## Computed defect formation energy, outward shift of the neighbours, maximum shift of a host atom and maximum gap near the Fermi level of gallium vacancies

Each row is one of 16 gallium vacancies. The columns give the defect formation energy, outward shift of the neighbours, maximum shift of a host atom and maximum gap near the Fermi level. These are calculated values, obtained with PBEsol in VASP 6.6.1.

```json
[
  {"crystal": "MgGa2O4", "crystal structure": "Imma", "defect": "Ga vacancy (4-fold site), cell of 27 atoms", "defect formation energy (eV)": 9.9, "mean outward shift of neighbours (Å)": 0.19, "max. shift of a host atom (Å)": 0.198, "max. gap near the Fermi level (eV)": 2.1},
  {"crystal": "Ga3InO6", "crystal structure": "R3", "defect": "Ga vacancy (site 2 of 3), cell of 39 atoms", "defect formation energy (eV)": 9.1, "mean outward shift of neighbours (Å)": 0.17, "max. shift of a host atom (Å)": 0.206, "max. gap near the Fermi level (eV)": 2.2},
  {"crystal": "Al3GaO6", "crystal structure": "R3", "defect": "Ga vacancy, cell of 39 atoms", "defect formation energy (eV)": 9.1, "mean outward shift of neighbours (Å)": 0.13, "max. shift of a host atom (Å)": 0.215, "max. gap near the Fermi level (eV)": 4.5},
  {"crystal": "Ga2CdO4", "crystal structure": "spinel", "defect": "Ga vacancy, cell of 27 atoms", "defect formation energy (eV)": 9.1, "mean outward shift of neighbours (Å)": 0.24, "max. shift of a host atom (Å)": 0.280, "max. gap near the Fermi level (eV)": 1.4},
  {"crystal": "AlGaO3", "crystal structure": "R3m", "defect": "Ga vacancy (6-fold site), cell of 39 atoms", "defect formation energy (eV)": 8.9, "mean outward shift of neighbours (Å)": 0.21, "max. shift of a host atom (Å)": 0.590, "max. gap near the Fermi level (eV)": 2.2},
  {"crystal": "ScGa3O6", "crystal structure": "Cm", "defect": "Ga vacancy (site 2 of 3), cell of 29 atoms", "defect formation energy (eV)": 8.9, "mean outward shift of neighbours (Å)": 0.20, "max. shift of a host atom (Å)": 0.331, "max. gap near the Fermi level (eV)": 2.3},
  {"crystal": "Ga5InN6", "crystal structure": "P3m1", "defect": "Ga vacancy (site 2 of 5), cell of 35 atoms", "defect formation energy (eV)": 7.6, "mean outward shift of neighbours (Å)": 0.29, "max. shift of a host atom (Å)": 0.326, "max. gap near the Fermi level (eV)": 1.1},
  {"crystal": "GaAl3N4", "crystal structure": "P-42m", "defect": "Ga vacancy, −3% biaxial strain in the (001) plane, cell of 31 atoms", "defect formation energy (eV)": 7.6, "mean outward shift of neighbours (Å)": 0.12, "max. shift of a host atom (Å)": 0.125, "max. gap near the Fermi level (eV)": 2.5},
  {"crystal": "AlGaCu2O4", "crystal structure": "P-3m1", "defect": "Ga vacancy, cell of 31 atoms", "defect formation energy (eV)": 6.8, "mean outward shift of neighbours (Å)": 0.11, "max. shift of a host atom (Å)": 0.128, "max. gap near the Fermi level (eV)": 1.5},
  {"crystal": "ScGaCu2O4", "crystal structure": "P-3m1", "defect": "Ga vacancy, cell of 31 atoms", "defect formation energy (eV)": 6.7, "mean outward shift of neighbours (Å)": 0.18, "max. shift of a host atom (Å)": 0.220, "max. gap near the Fermi level (eV)": 1.7},
  {"crystal": "Sc3Ga2N5", "crystal structure": "C2/m", "defect": "Ga vacancy, cell of 29 atoms", "defect formation energy (eV)": 5.2, "mean outward shift of neighbours (Å)": 0.16, "max. shift of a host atom (Å)": 0.212, "max. gap near the Fermi level (eV)": 1.3},
  {"crystal": "Al2GaP3", "crystal structure": "C222", "defect": "Ga vacancy, cell of 23 atoms", "defect formation energy (eV)": 4.5, "mean outward shift of neighbours (Å)": 0.00, "max. shift of a host atom (Å)": 0.101, "max. gap near the Fermi level (eV)": 1.2},
  {"crystal": "Ga3InP4", "crystal structure": "R3m", "defect": "Ga vacancy (site 3 of 3), cell of 31 atoms", "defect formation energy (eV)": 4.1, "mean outward shift of neighbours (Å)": -0.12, "max. shift of a host atom (Å)": 0.249, "max. gap near the Fermi level (eV)": 0.9},
  {"crystal": "Ga2AsP", "crystal structure": "P-4m2", "defect": "Ga vacancy, cell of 31 atoms", "defect formation energy (eV)": 3.7, "mean outward shift of neighbours (Å)": -0.26, "max. shift of a host atom (Å)": 0.386, "max. gap near the Fermi level (eV)": 0.9},
  {"crystal": "Ga4SeS3", "crystal structure": "Pm", "defect": "Ga vacancy (site 4 of 4), cell of 31 atoms", "defect formation energy (eV)": 2.8, "mean outward shift of neighbours (Å)": 0.03, "max. shift of a host atom (Å)": 0.849, "max. gap near the Fermi level (eV)": 1.2},
  {"crystal": "GaInAsP", "crystal structure": "R3m", "defect": "Ga vacancy, cell of 27 atoms", "defect formation energy (eV)": 2.3, "mean outward shift of neighbours (Å)": -0.58, "max. shift of a host atom (Å)": 2.184, "max. gap near the Fermi level (eV)": 0.4}
]
```

Among these crystals, the maximum gap near the Fermi level of the Ga vacancy in Al3GaO6 is largest, at 4.5 eV. The maximum gap near the Fermi level of the Ga vacancy in GaInAsP is smallest, at 0.4 eV. Sorting by maximum gap near the Fermi level roughly sorts by defect formation energy too. Crystals with a larger maximum gap near the Fermi level mostly have a higher defect formation energy. Compare the Ga vacancy in GaAl3N4 and the Ga vacancy in Ga2CdO4. The Ga vacancy in GaAl3N4 has the larger maximum gap near the Fermi level, 2.5 eV against 1.4 eV. But its defect formation energy is lower, 7.6 eV against 9.1 eV. Of the crystals listed, 4 contain phosphorus. On average their maximum gap near the Fermi level is 0.8 eV. The other crystals average 2.0 eV. All defects carry no charge. Atoms are exchanged with the pure elements when computing the energies.